### Point defects in crystals that contain silicon and their calculated gap between filled and empty levels and outward shift of the neighbours

Listed below are 12 point defects in crystals that contain silicon together with their gap between filled and empty levels and outward shift of the neighbours. These quantities were computed at the PBEsol level, and VASP was used for all calculations.

| crystal | crystal structure | defect | gap between filled and empty levels (eV) | mean outward shift of neighbours (Å) |
|---|---|---|---|---|
| Si7Ge | R3m | Si vacancy (site 5 of 7), cell of 31 atoms | 0.231 | 0.17 |
| Si3Ge2C5 | R3m | C vacancy (site 2 of 5), cell of 39 atoms | 0.264 | 0.09 |
| ZrHfSi2O8 | I-4m2 | Hf-on-Si antisite (site 1 of 2), cell of 36 atoms | 4.741 | 0.23 |
| SiGeO4 | P2_1/c | O vacancy (next to 2 Ge and 1 Si), cell of 35 atoms | 2.765 | -0.02 |
| Co4Si3Ge | R3 | Ge-on-Si antisite, cell of 32 atoms | 0.000 | 0.02 |
| Ge2SiN4 | Cc | N vacancy (site 3 of 4), cell of 27 atoms | 0.000 | -0.08 |
| SiGe2SnO8 | P2 | O vacancy (next to 1 Ge, 1 Si and 1 Sn), cell of 23 atoms | 1.833 | -0.09 |
| SiGeSnN4 | Pm | Ge vacancy (site 2 of 2), cell of 27 atoms | 0.000 | 0.06 |
| Si2SnO6 | C2 | O vacancy (site 3 of 3), cell of 35 atoms | 3.218 | -0.08 |
| Hf4Ni4Si3Pb | P-43m | Pb-on-Ni antisite, cell of 24 atoms | 0.000 | 0.28 |
| Si5SnC6 | P3m1 | C-on-Si antisite (site 4 of 5), cell of 48 atoms | 0.464 | -0.19 |
| Si4Ge3Sn3 | R3m | Sn vacancy (next to 4 Ge), cell of 29 atoms | 0.000 | -0.65 |

When the outward shift of the neighbours is compared with the gap between filled and empty levels, no clear pattern emerges. Of all entries, the Pb-on-Ni antisite in Hf4Ni4Si3Pb shows the largest outward shift of the neighbours (0.28 Å) and the Sn vacancy in Si4Ge3Sn3 the smallest (-0.65 Å).